This table covers 11 crystals of two elements. For each one it gives the volume per atom and density. We calculated these with AM05, using GPAW.

```
crystal,structure,volume per atom (Å³),density (g/cm³)
AlO,CsCl type,10.3,3.5
ZnS,wurtzite,19.4,4.2
GaP,wurtzite,20.6,4.1
NaBi,P4/mmm,28.3,6.8
NbW,rock salt,18.4,12.5
TiSe,CsCl type,15.6,6.7
TaRu,CsCl type,15.4,15.2
ZrB2,P6/mmm,10.0,6.2
SnO2,rutile,12.1,6.9
SiO2,R32,16.4,2.0
MoP,WC type,14.1,7.5
```

Of all the crystals, TaRu has the highest density (15.2 g/cm³). SiO2 has the lowest density (2.0 g/cm³). There is no clear trend between volume per atom and density in this set of crystals. Density is the mean atomic mass divided by the volume per atom. With mass in u and volume in Å³, we multiply by 1.6605 to get g/cm³. The volume per atom of TiSe (15.6 Å³) is close to that of TaRu (15.4 Å³). The density is not close, though. It is 6.7 g/cm³ for TiSe and 15.2 g/cm³ for TaRu. 3 crystals in the table contain oxygen. Their mean density is 4.1 g/cm³. The other crystals have a mean density of 7.9 g/cm³.